This table summarises the volume per atom, effective hole mass and shear modulus of 19 crystals of space group I-4m2. The values are not measured but were calculated with PBE in VASP.

```
crystal      volume per atom (Å³)  hole mass (mₑ)  shear modulus (GPa)
AlIn2As2P                   26.38            0.09                31.73
AlGa2As3                    23.68            0.10                40.37
Cd5TeSe4                    31.04            0.13                14.53
Al2GaSbAs2                  25.77            0.13                35.08
Ga2In3P5                    24.12            0.14                37.18
Al3Sb2As                    27.92            0.17                31.66
Cd4HgS5                     26.28            0.23                17.03
YSc2InN4                    12.77            0.40               117.83
MgZn2SeS2                   22.25            0.41                25.70
Si4SnC5                     11.53            0.53               153.98
Ti3Pt3SiGe2                 17.62            0.68                62.18
TiSi2C3                     11.41            0.73                85.89
LaTi2TaO8                   13.40            1.36                52.59
TaNbB2O8                     9.07            1.88               151.33
ScNbSi2O8                   10.65            2.61               100.50
LuNbSi2O8                   11.03            3.47                94.56
Zr2TiSiO8                   11.89            4.31                71.12
ZrHfTiSiO8                  11.78            4.50                73.67
Ca2CrWO8                    14.90            7.00                26.96
```

A larger volume per atom is, for the most part, accompanied by a lower shear modulus. Ga2In3P5 departs from this trend. Its volume per atom is larger than that of Ca2CrWO8 (24.12 Å³ against 14.90 Å³), yet its shear modulus is higher (37.18 GPa against 26.96 GPa). Although the volume per atom of Si4SnC5 (11.53 Å³) is close to that of TiSi2C3 (11.41 Å³), their shear modulus differs markedly: 153.98 GPa against 85.89 GPa.